**A table of density of states near the Fermi level and work function for films that contain tantalum**

Using RPBE as implemented in SIESTA, we computed the density of states near the Fermi level and work function of 14 films that contain tantalum, and the table shows them side by side. All geometries had first been relaxed with PBE, a different method from the one used here.

| crystal | crystal structure | film | DOS within 0.2 eV of the Fermi level (states/eV per atom) | work function (eV) |
|---|---|---|---|---|
| TaNb3O8(010) | Cmmm | 7.0 Å | 0.556 | 3.8 |
| Ta2NbN3(10-10) | P-62m | 17.7 Å | 0.297 | 3.9 |
| TaNb3Ru4(010) | Cmmm | 6.0 Å | 1.196 | 3.9 |
| TaNi2Cu3(111) | – | 13 Å, Ta at the surface | 0.834 | 3.2 |
| HfTa2O6(10-10) | P-3m1 | 12.6 Å | 0.373 | 2.9 |
| TaNb5N6(10-10) | P-62m | 4.4 Å | 0.832 | 3.2 |
| Ta2WMo2(010) | Cm | 9.1 Å | 0.855 | 4.1 |
| ScTaGe4(110) | F222 | 8.9 Å | 0.532 | 3.5 |
| TaV(100) | P2_1/m | 5.5 Å | 1.396 | 3.0 |
| Ta5Ge2As3(100) | – | 9 Å, Ge at the surface | 0.651 | 4.2 |
| TaWMo(110) | Fmm2 | 6.6 Å | 1.089 | 3.5 |
| HfTi2TaSi4(010) | – | 10 Å, Ta at the surface | 0.653 | 3.9 |
| Ta5As3P2(100) | – | 9 Å, P at the surface | 0.563 | 4.3 |
| Ta5Si2As3(100) | – | 9 Å, Si at the surface | 0.679 | 4.2 |

At the top stands TaV(100), whose density of states near the Fermi level of 1.396 states/eV per atom is the highest in the table. At the other end lies Ta2NbN3(10-10), at 0.297 states/eV per atom. There is no obvious trend linking work function to density of states near the Fermi level among these crystals.